### A comparison of surface energy and mean nearest-neighbour distance across films with (010) faces

For 15 films with (010) faces, we collect here the surface energy and mean nearest-neighbour distance as obtained from EAM calculations carried out in LAMMPS.

| crystal | crystal structure | film | surface energy (J/m²) | mean nearest-neighbour distance (Å) |
|---|---|---|---|---|
| AgAu3(010) | C2/m | 5.7 Å | 1.121 | 2.7181 |
| Al3Ag(010) | R-3m | 4.3 Å | 1.142 | 2.7600 |
| Al3Cu(010) | R-3m | 8.4 Å | 1.172 | 2.5853 |
| Fe3Ni(010) | Cmmm | 5.8 Å | 1.614 | 2.4312 |
| TiMo(010) | Cmmm | 4.7 Å | 1.762 | 2.7351 |
| CoNiCu(010) | Imm2 | 8.8 Å | 1.818 | 2.4989 |
| AgW3(010) | Immm | 6.6 Å | 1.841 | 2.7363 |
| CoNi2Pd(010) | C2/m | 6.5 Å | 1.925 | 2.4899 |
| ZrNi(010) | Cmcm | 4.9 Å | 2.036 | 2.6486 |
| TiW4(010) | Fmmm | 4.5 Å | 2.293 | 2.7216 |
| WMo(010) | Cmme | 8.9 Å | 2.363 | 2.7143 |
| CoNiPt(010) | Imm2 | 7.2 Å | 2.404 | 2.5130 |
| W2Mo(010) | Fmmm | 9.0 Å | 2.432 | 2.7149 |
| W3Mo(010) | Immm | 6.7 Å | 2.458 | 2.7172 |
| WMo2(010) | Cmmm | 13.3 Å | 2.459 | 2.7162 |

There is no evident connection here between the surface energy and the mean nearest-neighbour distance. For the 3 entries that contain silver, the mean surface energy comes to 1.368 J/m². The other entries average 2.061 J/m².